The table lists the formation energy and net spin moment per atom of 10 crystals of three elements, which we calculate with PBE+U in VASP.

| crystal | structure | formation energy (eV/atom) | net moment per atom (μB) |
|---|---|---|---|
| Co4SO7 | I-4m2 | -1.067 | 0.0 |
| Zn3Co2O5 | P-1 | -1.474 | 0.0 |
| Co2Sn3O8 | R-3m | -1.440 | 0.0 |
| SrNi2F8 | I422 | -2.462 | 0.2 |
| Al4CoO7 | C2/c | -3.054 | 0.2 |
| KCo2O3 | R-3m | -1.368 | 0.3 |
| EuNi8Ge3 | C2/c | -0.312 | 0.6 |
| Gd2Fe7P4 | Pmn2_1 | -0.705 | 1.3 |
| EuIrAs | P2_13 | -0.775 | 2.3 |
| EuTlRh | Pnma | -0.333 | 2.4 |

In most cases, the crystal with the higher formation energy also has the larger net spin moment per atom. Co4SO7 departs from this trend: its formation energy is higher than that of SrNi2F8 (-1.067 eV/atom against -2.462 eV/atom), yet its net spin moment per atom is smaller (0.0 μB against 0.2 μB). The comparison of Co2Sn3O8 with Al4CoO7 yields another exception. Here Co2Sn3O8 shows the higher formation energy, -1.440 eV/atom against -3.054 eV/atom, and nonetheless its net spin moment per atom is smaller, 0.0 μB against 0.2 μB.